How crystals of space group R3m compare in volume per atom, band gap, density and formation energy

Each of the 9 crystals of space group R3m in this table comes with its volume per atom, band gap, density and formation energy, as calculated with r2SCAN in VASP 6.6.1.

```
crystal     volume per atom (Å³)  band gap (eV)  density (g/cm³)  formation energy (eV/atom)
ZrTi2Ta2N5                  10.5            0.0            9.790                       -1.57
CsGeBr3                     36.4            1.5            4.063                       -1.36
Cd3PbS4                     27.6            1.7            5.053                       -0.69
Co2NiRuSi8                  13.2            0.0            5.283                       -0.38
AlCu2Ir                     12.8            0.0           11.263                       -0.27
ZrHf2CN                     14.7            0.0           10.703                       -1.24
AlIn3Sb3N                   27.5            0.0            5.661                       -0.07
CrMoSiC                     11.7            0.0            6.662                       -0.01
GeSnPb6C6                   20.2            0.0            8.826                        1.19
```

Of all the crystals here, AlCu2Ir has the highest density (11.263 g/cm³) and CsGeBr3 the lowest (4.063 g/cm³). There is a clear tendency here for a larger band gap to come with a lower density. Cd3PbS4 and CsGeBr3 go against this trend. Cd3PbS4 has the larger band gap (1.7 eV against 1.5 eV), yet its density is higher, at 5.053 g/cm³ against 4.063 g/cm³.